## Elastic constant C44 and density of crystals of space group I-4m2

The values of elastic constant C44 and density below were calculated, not measured. They cover 18 crystals of space group I-4m2 and were obtained with PET-OMAD-S in UPET.

| crystal | C44 (GPa) | density (g/cm³) |
|---|---|---|
| Si4SnC5 | 176.7 | 4.27 |
| TaWMo2Si8 | 158.7 | 7.96 |
| TiTa2NbC4 | 118.8 | 10.67 |
| Si3GeC2 | 104.5 | 3.79 |
| AlIn6N7 | 77.6 | 6.57 |
| Si9C | 68.2 | 2.47 |
| Al2GaAs2N | 60.2 | 4.50 |
| Al2GaAs3 | 48.2 | 4.22 |
| NbAl2Ru | 47.7 | 6.87 |
| Al2In3P5 | 45.1 | 3.94 |
| Al2InAsP2 | 44.9 | 3.71 |
| Zn5Te2SeS2 | 37.7 | 5.20 |
| Si2GeSn3 | 32.6 | 4.93 |
| Al3Ga2In2Sb7 | 31.5 | 5.08 |
| In3SbAs2 | 29.4 | 5.63 |
| In2BBi2P | 27.6 | 6.97 |
| BeCd2Se3 | 25.8 | 5.44 |
| ZrZnAgC2 | 1.0 | 5.23 |

- Of all entries, TiTa2NbC4 has the highest density (10.67 g/cm³). Si9C has the lowest (2.47 g/cm³).
- In these data, the elastic constant C44 does not follow the density in any clear way.
- Consider Si4SnC5 and Al2GaAs3. Their density is almost equal, at 4.27 g/cm³ and 4.22 g/cm³. Their elastic constant C44 is not, at 176.7 GPa and 48.2 GPa.

Calculations of this kind do not show whether all of these crystals can be made. Some exist only on paper.